In this section we look at 7 crystals of space group P6_3/mmc that contain tellurium, whose density, mean nearest-neighbour distance and band gap were calculated with LDA in CP2K and are given in the table below. The mean atomic mass listed in the table follows from the formula of each crystal and does not depend on the calculations.

| crystal | density (g/cm³) | mean nearest-neighbour distance (Å) | band gap (eV) | mean atomic mass (u) |
|---|---|---|---|---|
| K2Te | 3.33 | 3.4118 | 1.5 | 68.6 |
| Na2Te | 3.67 | 3.1187 | 0.9 | 57.9 |
| CaTe | 3.73 | 3.0489 | 1.7 | 83.8 |
| Rb2Te | 4.26 | 3.5554 | 1.3 | 99.5 |
| Cs2Te | 4.92 | 3.7145 | 1.8 | 131.1 |
| NiTe2 | 7.69 | 2.5732 | 0.0 | 104.6 |
| Ni2SbTe2 | 8.22 | 2.5545 | 0.0 | 98.9 |

- Consider Na2Te 0.9 eV, K2Te 1.5 eV, Rb2Te 1.3 eV, Cs2Te 1.8 eV. Here one element moves down its group of the periodic table, and the band gap goes up at some steps and down at others.
- In most cases, a crystal with a larger band gap also has a larger mean nearest-neighbour distance, though this should be read as a tendency rather than a strict rule.
- Looking closely, CaTe and Rb2Te do not fit the pattern. The band gap is 1.7 eV for CaTe and 1.3 eV for Rb2Te, while the mean nearest-neighbour distance is 3.0489 Å for CaTe and 3.5554 Å for Rb2Te, so the mean nearest-neighbour distance of CaTe is smaller.